What follows are 11 iron-doped crystals with their substitution energy, density of states near the Fermi level, distance to the site's neighbours and change in volume per atom. Every value comes from our own HSE06 calculations in the unnamed plane-wave code.

| crystal | crystal structure | defect | substitution energy (eV) | DOS within 0.4 eV of the Fermi level (states/eV per atom) | mean distance to neighbours (Å) | change in volume (%) |
|---|---|---|---|---|---|---|
| Sb | R-3m | Fe-doped, cell of 32 atoms | 2.8 | 0.163 | 2.8042 | −2.762 |
| MnAl12 | Im-3 | Fe-doped, cell of 52 atoms | −0.3 | 0.229 | 2.6501 | −0.100 |
| Mn5Si3 | P6_3/mcm | Fe-doped, cell of 32 atoms | −0.6 | 0.254 | 2.6477 | −0.098 |
| PtTe2 | CdI2 type | Fe-doped, cell of 27 atoms | 1.6 | 0.202 | 2.5716 | −1.401 |
| Al2Pt | antifluorite | Fe-doped, cell of 48 atoms | 3.5 | 0.336 | 2.5378 | −0.172 |
| Al3Ni2 | P-3m1 | Fe-doped, cell of 45 atoms | 2.6 | 0.246 | 2.5013 | −0.018 |
| Cr23C6 | Fm-3m | Fe-doped, cell of 29 atoms | −0.3 | 0.432 | 2.4389 | −0.301 |
| NbCr2 | cubic Laves | Fe-doped, cell of 24 atoms | 0.6 | 0.663 | 2.4279 | −0.580 |
| MoP | WC type | Fe-doped, cell of 36 atoms | 1.5 | 0.299 | 2.4225 | −0.219 |
| NbN | WC type | Fe-doped, cell of 36 atoms | 2.9 | 0.073 | 2.2602 | −0.689 |
| Ru2B3 | P6_3/mmc | Fe-doped, cell of 40 atoms | 2.1 | 0.156 | 2.1012 | −1.036 |

The distance to the site's neighbours ranges from 2.1012 Å for Fe-doped Ru2B3 up to 2.8042 Å for Fe-doped Sb. As far as this table goes, the distance to the site's neighbours and the substitution energy are not related in any obvious way. For Fe-doped Cr23C6 the distance to the site's neighbours is 2.4389 Å and the substitution energy is −0.3 eV. For Fe-doped MoP the distance to the site's neighbours is almost the same, 2.4225 Å, but the substitution energy is 1.5 eV. All defects here are neutral. Their energies refer to atoms exchanged with the pure elements.